The table below lists the band gap and effective hole mass of 12 crystals that contain aluminium, as calculated with PBEsol in SIESTA 5.4.2. Before the present calculations, all structures were relaxed with r2SCAN.

| crystal | structure | band gap (eV) | hole mass (mₑ) |
|---|---|---|---|
| AlGa2As2P | Cm | 1.4 | 0.18 |
| Al6Sb2As3P | Pm | 0.7 | 0.23 |
| AlSbO3 | cubic perovskite | 1.1 | 0.26 |
| ScAl4InN6 | C2/m | 2.3 | 0.48 |
| Sc2AlIn3N6 | C2/m | 1.6 | 0.54 |
| Sc3AlInN5 | R3m | 0.8 | 0.59 |
| Al3BN4 | Cm | 3.5 | 0.76 |
| LaScAl2O6 | I-42m | 3.0 | 1.03 |
| HfAl2PbO6 | R32 | 2.4 | 1.27 |
| BaHfAl2O6 | P4/mmm | 2.0 | 2.03 |
| NbAlSiGeO8 | I-4m2 | 3.2 | 2.14 |
| Sc2AlGaN4 | P3m1 | 2.7 | 3.16 |

In general, a larger effective hole mass goes together with a larger band gap. Compare BaHfAl2O6 with Al3BN4. The effective hole mass is larger for BaHfAl2O6 (2.03 mₑ, against 0.76 mₑ), while the band gap of BaHfAl2O6 is smaller (2.0 eV, against 3.5 eV). Of the crystals listed, Al3BN4 has the largest band gap, 3.5 eV, and Al6Sb2As3P the smallest, 0.7 eV. It is usual for PBEsol to give band gaps that are smaller than those measured.